Below you'll find 11 crystals that contain silver with their formation energy and minimum direct gap. These are calculated values. The method was PBEsol, run in GPAW. The mean atomic mass was not calculated. It is read off from the formula of each crystal.

```
crystal             formation energy (eV/atom)  minimum direct gap (eV)  mean atomic mass (u)
NaAgB2S4 (I422)                         -0.444                    1.851                  35.1
AgHF2 (R-3m)                            -1.249                    1.409                  36.7
NaAgB2Se4 (I422)                        -0.218                    1.040                  58.5
NaAg3S2 (Ibam)                          -0.302                    1.506                  68.5
Ta2AgBiO7 (P4/mmm)                      -1.922                    1.943                  71.9
InCd2AgS4 (Pmn2_1)                      -0.540                    0.671                  72.0
Ag3SbS3 (R3c)                           -0.133                    0.937                  77.4
Ag5Br2Cl3 (Immm)                        -0.399                    0.712                  80.6
Ag2BrCl (Amm2)                          -0.373                    1.364                  82.8
Ag2SiTe3 (Cc)                           -0.026                    0.226                 104.4
Zn2InAgTe4 (I-42m)                      -0.306                    0.580                 108.0
```

Ta2AgBiO7 has the largest minimum direct gap in the table, at 1.943 eV. Ag2SiTe3 has the smallest, at 0.226 eV. Crystals with a higher mean atomic mass mostly have a smaller minimum direct gap. It is a tendency, not a strict rule. Against this, Ta2AgBiO7 has a higher mean atomic mass than AgHF2 (71.9 u against 36.7 u). Its minimum direct gap, 1.943 eV, is larger than that of AgHF2, 1.409 eV. Not all of these crystals are known to be makeable. Calculations of this kind cannot settle that. Some exist only on paper.